Table of band gaps for crystals of space group Pmmm that contain bromine

With r2SCAN in VASP, the band gaps were calculated for 10 crystals of space group Pmmm that contain bromine, and the table collects the results. The geometries come from an earlier relaxation with PBEsol. Only the mean atomic mass is taken directly from the formula.

| crystal | band gap (eV) | mean atomic mass (u) |
|---|---|---|
| NaMgHBr2 | 4.43 | 42 |
| InSnBrO3 | 0.00 | 60 |
| Cs2GeSnBr3Cl3 | 0.18 | 80 |
| CsSnBr2Cl | 2.02 | 89 |
| Rb2CdSnIBr5 | 0.00 | 93 |
| Cs2SnPbBr3Cl3 | 1.16 | 94 |
| CsSnIBrCl | 1.61 | 99 |
| Rb2SnPbIBr5 | 0.91 | 102 |
| RbPbI2Br | 2.52 | 125 |
| Cs2SnPbI4Br2 | 0.73 | 126 |

The mean atomic mass hardly separates RbPbI2Br from Cs2SnPbI4Br2, at 125 u and 126 u, while the band gap does, at 2.52 eV and 0.73 eV. No evident pattern links the mean atomic mass to the band gap among these crystals.

Whether every one of these crystals can be made is not settled by such calculations. Some exist only on paper.